**Debye temperature, effective electron mass and Young's modulus of crystals of space group C2**

The 17 crystals of space group C2 in the table are listed with their Debye temperature, effective electron mass and Young's modulus. These were obtained from calculations with PBE in the unnamed code.

```
crystal     elastic Debye temperature (K)  electron mass (mₑ)  Young's modulus (GPa)
Zn2Ge2AsP3                         386.80                0.07                    113
MgZn3Cd2O6                         337.75                0.13                     87
Mg2Zn3CdO6                         397.06                0.21                    102
ZnHg2Te3                           124.34                0.23                     26
Al2AsP                             447.63                0.32                    109
Ge2SnO6                            264.07                0.42                     43
ZnHg2Se3                           123.39                0.47                     23
ScGaSi2O7                          631.66                0.62                    180
Hf2GeO6                            191.11                0.63                     25
Si2GeSnO8                          341.09                0.63                     47
Zr2GeO6                            222.82                0.70                     22
SrAg4PbO4                          158.09                0.74                     30
GeSn3F8                            150.99                0.81                     15
ScAlSi2O7                          711.71                1.72                    196
V2MnCdO7                           307.46                1.99                     56
YScSi2O7                           598.37                2.06                    166
LuScSi2O7                          542.73                2.32                    176
```

In the table, ScAlSi2O7 has the highest Debye temperature, at 711.71 K, and ZnHg2Se3 has the lowest Debye temperature, at 123.39 K. Crystals with a higher Young's modulus mostly have a higher Debye temperature as well. An exception: ZnHg2Te3, with a higher Young's modulus than Zr2GeO6 (26 GPa against 22 GPa), has a Debye temperature of 124.34 K, which is lower than the 222.82 K of Zr2GeO6. The same deviation also occurs for ZnHg2Se3 and GeSn3F8. With 23 GPa, ZnHg2Se3 has the higher Young's modulus of the two (GeSn3F8: 15 GPa), yet its Debye temperature of 123.39 K is lower than the 150.99 K of GeSn3F8. Averaged over the 4 crystals that contain scandium, the Debye temperature is 621.12 K. Averaged over the others, it is 265.58 K.